# Crystals that contain hafnium and their calculated band gap and effective electron mass

For 16 crystals that contain hafnium, the band gap and effective electron mass given below were obtained from LDA calculations performed in SIESTA. Geometries were taken from a prior relaxation with r2SCAN. The mean atomic mass follows from the formula alone and was not calculated.

\begin{tabular}{lrrrr}
\hline
crystal & structure & band gap (eV) & mean atomic mass (u) & electron mass (mₑ) \\
\hline
CaHf2O5 & Cmcm & 4.7 & 59.6 & 1.89 \\
HfO2 & Pbca & 4.1 & 70.2 & 0.87 \\
Zr3HfO8 & Pmm2 & 4.0 & 48.3 & 0.77 \\
ZrHf2GeO8 & P-42m & 3.8 & 54.1 & 1.55 \\
BaCaZrHfO6 & I-4 & 3.7 & 54.3 & 0.86 \\
ZrHf2SiO8 & P-42m & 3.7 & 50.4 & 2.09 \\
BaCaHf2O6 & P4/mmm & 3.5 & 63.0 & 0.46 \\
BaSrHfSnO6 & Pmmm & 3.2 & 61.8 & 0.35 \\
Ba3Zr2HfO9 & P4/mmm & 3.1 & 61.1 & 0.47 \\
ZrHfSi2O8 & P2 & 3.1 & 37.8 & 0.94 \\
Ba3HfTi2O9 & Amm2 & 2.5 & 55.3 & 0.79 \\
Sr2HfPbO6 & Fm-3m & 2.4 & 65.7 & 0.32 \\
Hf3Ge3N8 & P-6 & 1.5 & 61.8 & 0.33 \\
HfSiC2 & P6\_3mc & 1.0 & 57.6 & 0.30 \\
HfSiGeSnO8 & I-4m2 & 0.7 & 43.8 & 0.24 \\
HfGeSn2O8 & I-4m2 & 0.5 & 51.4 & 0.15 \\
\hline
\end{tabular}

The data show a tendency for the band gap to be larger in crystals whose effective electron mass is larger. Comparing ZrHfSi2O8 with Zr3HfO8 gives a counterexample. The effective electron mass of ZrHfSi2O8 (0.94 mₑ) exceeds that of Zr3HfO8 (0.77 mₑ), while the band gap of ZrHfSi2O8 (3.1 eV) is smaller than that of Zr3HfO8 (4.0 eV).